For this table we calculated the lattice parameter c and mean nearest-neighbour distance of 6 crystals of space group Pmmm, using HSEsol+SOC as implemented in the unnamed code. The mean atomic mass is not a calculated result. It follows directly from the formula.

| crystal | c (Å) | mean atomic mass (u) | mean nearest-neighbour distance (Å) |
|---|---|---|---|
| CuPd2Sn | 7.90 | 98.8 | 2.7161 |
| NiCu2Pd3Sn2 | 7.72 | 92.8 | 2.6661 |
| VPdPt | 8.22 | 117.5 | 2.6505 |
| Ni5Cu4Pd3Sn4 | 7.67 | 83.9 | 2.6345 |
| Ni2CuSn | 7.55 | 74.9 | 2.5799 |
| Ni7Cu4PdSn4 | 7.63 | 77.9 | 2.5782 |

The lattice parameter c spans from 7.55 Å for Ni2CuSn up to 8.22 Å for VPdPt. In this set, lattice parameter c and mean atomic mass put the crystals in identical order from top to bottom.